In the table that follows, 11 crystals that contain calcium are listed together with their formation energy and band gap. These values were not measured but calculated, with PBE in Quantum ESPRESSO. Unlike the other columns, the mean atomic mass was not calculated but taken from the chemical formula.

| crystal | formation energy (eV/atom) | mean atomic mass (u) | band gap (eV) |
|---|---|---|---|
| Ca4PdO6 (R-3c) | −2.2933 | 33.0 | 1.8 |
| Ca2TiSnO6 (I4/m) | −2.6145 | 34.3 | 3.0 |
| CaTi2SnO6 (P4/mmm) | −2.6378 | 35.1 | 1.6 |
| BaCaTi2O6 (Pmm2) | −3.1027 | 36.9 | 2.1 |
| CaCdF4 (P4/mmm) | −3.0500 | 38.1 | 4.0 |
| Ca3SnO (Pm-3m) | −1.6286 | 51.0 | 0.0 |
| CaHfTiPbO6 (I-4) | −2.8146 | 57.0 | 2.6 |
| Ba3CaCl8 (Pm-3m) | −2.5480 | 61.3 | 4.7 |
| Ca2Ir2S5O (Amm2) | −1.0279 | 64.1 | 0.3 |
| CaSnSe2 (R-3m) | −1.1950 | 79.2 | 1.0 |
| SrCa2MgPb2 (Pmn2_1) | −0.4178 | 101.1 | 0.0 |

In most cases, a crystal with a higher formation energy than another had a smaller band gap. One exception was Ba3CaCl8: its formation energy was higher than that of BaCaTi2O6 (−2.5480 eV/atom against −3.1027 eV/atom), yet its band gap, 4.7 eV, was larger than the 2.1 eV of BaCaTi2O6. The formation energy of BaCaTi2O6, −3.1027 eV/atom, lay close to that of CaCdF4, −3.0500 eV/atom. Their band gap, on the other hand, was clearly different: 2.1 eV against 4.0 eV.